All 19 crystals of space group I4/mmm in the table were calculated in VASP with r2SCAN, and the density and mean nearest-neighbour distance given are the resulting values.

| crystal | density (g/cm³) | mean nearest-neighbour distance (Å) |
|---|---|---|
| Ca2ZrO4 | 3.870 | 2.095 |
| ZnCd2Br4F2 | 4.003 | 2.335 |
| Na5Sr2Bi3 | 4.358 | 3.343 |
| Al3In | 4.412 | 2.934 |
| Al2Cu | 4.587 | 2.611 |
| BaMg2Sb2 | 4.605 | 3.056 |
| KNi2Se2 | 5.231 | 2.563 |
| LuMn4Al8 | 5.515 | 2.553 |
| Ca2Ni6P5 | 5.559 | 2.363 |
| Ge3Te2S | 5.720 | 2.782 |
| La2Sb | 6.696 | 3.327 |
| Ba2PtF6 | 6.716 | 2.334 |
| Cd4CI4 | 6.783 | 2.803 |
| Cd3SnTe4 | 6.922 | 3.053 |
| Al3Au | 7.151 | 2.833 |
| BaPdPb2O4 | 8.923 | 2.266 |
| Zr2TaC2N | 9.146 | 2.237 |
| ThNi2B2C | 9.260 | 1.891 |
| Au2SeO2 | 11.416 | 2.374 |

In this set, ThNi2B2C has the smallest mean nearest-neighbour distance, at 1.891 Å, and Na5Sr2Bi3 the largest mean nearest-neighbour distance, at 3.343 Å. Knowing the mean nearest-neighbour distance of a crystal in this table tells one little about its density. The mean nearest-neighbour distance of Ca2Ni6P5 and of Au2SeO2 is nearly identical, at 2.363 Å and 2.374 Å, yet the density is 5.559 g/cm³ for Ca2Ni6P5 and 11.416 g/cm³ for Au2SeO2. These results say nothing about whether every crystal here can actually be made. Some are known only from calculations.